Here we have 13 crystals of space group P-6m2, and the table gives their minimum optical phonon frequency and formation energy as we calculate them with MACE-MPA-0 in MACE 0.3.16.

```
crystal    min. optical phonon at Γ (cm⁻¹)  formation energy (eV/atom)
Cu3Ru                                78.87                      0.1559
Fe3Ni3Sn2                            84.84                     −0.0246
InSbS2                              −31.05                     −0.0541
CuAuSn2                              40.79                     −0.1097
Cd4As2Se                            −34.61                     −0.1829
Li3Ga2Ag3                            36.48                     −0.2067
Nb3SiC2N2                          −302.45                     −0.3604
CaAlSi                               82.13                     −0.3975
Nb3CrC2N2                           −80.39                     −0.5314
MgCuS2                             −214.97                     −0.5715
AlGaIn2S6                           −83.55                     −0.6223
Y5GaN6                               87.36                     −1.3635
Ga2InCuO4                            42.17                     −1.5049
```

If we plot formation energy against minimum optical phonon frequency for these crystals, we get no clear pattern.

Here we follow the usual convention: the table gives imaginary phonon frequencies as negative values. Where one appears, the structure is not stable in this form.